**Crystals that contain silicon: density and volume per atom**

Calculations with PBEsol+D3(BJ) in GPAW gave density and volume per atom for 9 crystals that contain silicon, as tabulated below. Mean atomic mass is taken from the formula and is not an output of the calculations.

| crystal | structure | density (g/cm³) | mean atomic mass (u) | volume per atom (Å³) |
|---|---|---|---|---|
| SiO2 | rutile | 4.24 | 20.03 | 7.85 |
| Ni3Si | Cu3Au type | 8.30 | 51.04 | 10.21 |
| FeSi2 | P4/mmm | 5.15 | 37.34 | 12.03 |
| RuSi | CsCl type | 8.88 | 64.58 | 12.08 |
| NiSi2 | fluorite | 4.98 | 38.29 | 12.77 |
| TiSi | Cmmm | 4.67 | 37.98 | 13.51 |
| Mo3Si | Pm-3n | 9.36 | 78.98 | 14.01 |
| Ti3Si | Fm-3m | 4.98 | 42.92 | 14.31 |
| MgSi | P4/mmm | 2.69 | 26.20 | 16.16 |

- No clear link between volume per atom and density appears in these data.
- Density equals mean atomic mass over volume per atom. For mass in u and volume in Å³, the factor 1.6605 converts the ratio to g/cm³.
- The volume per atom of FeSi2 is 12.03 Å³, close to 12.08 Å³ for RuSi. Their density values, 5.15 g/cm³ and 8.88 g/cm³, are clearly apart.